Point defects in crystals that contain hafnium compared by gap between filled and empty levels and defect formation energy

The table lists 12 point defects in crystals that contain hafnium with their gap between filled and empty levels and defect formation energy. We calculate all values with PBE+D3(BJ) in the unnamed code.

| crystal | crystal structure | defect | gap between filled and empty levels (eV) | defect formation energy (eV) |
|---|---|---|---|---|
| ZrHf3Se3S5 | Cm | Hf vacancy (next to 4 S and 2 Se), cell of 23 atoms | 0.6 | 6.48 |
| ZrHfBr8 | P2 | Br interstitial, cell of 31 atoms | 0.5 | 0.87 |
| HfSnSe2S2 | P3m1 | S vacancy (next to 3 Sn), cell of 23 atoms | 0.4 | 1.76 |
| HfSn2Se2S4 | P3m1 | Se vacancy (next to 3 Sn), cell of 35 atoms | 0.3 | 1.40 |
| HfNCl | R-3m | Hf vacancy, +1.6% biaxial strain in the (0001) plane, cell of 23 atoms | 0.3 | 11.94 |
| Zr3HfSe7S | P3m1 | Se interstitial, cell of 37 atoms | 0.1 | 1.38 |
| HfTe5 | Cmcm | Hf vacancy, cell of 35 atoms | 0.0 | 1.58 |
| HfSeS | P3m1 | Se vacancy, +1.5% biaxial strain in the (0001) plane, cell of 26 atoms | 0.0 | 3.47 |
| HfSn3S8 | Cm | S vacancy (site 8 of 8), cell of 23 atoms | 0.0 | 1.77 |
| Hf2Se3S | P3m1 | Hf interstitial, cell of 25 atoms | 0.0 | −1.27 |
| Hf3Se5S | Cm | Se vacancy (site 2 of 5), cell of 26 atoms | 0.0 | 3.51 |
| ZrHf2Se6 | R-3 | Zr interstitial, cell of 37 atoms | 0.0 | −1.49 |

The Zr interstitial in ZrHf2Se6 shows the lowest defect formation energy, −1.49 eV. The Hf vacancy in HfNCl shows the highest, 11.94 eV. In this table the defect formation energy and the gap between filled and empty levels show no clear relation. All defects here are neutral, and we take their energies for atoms exchanged with the pure elements.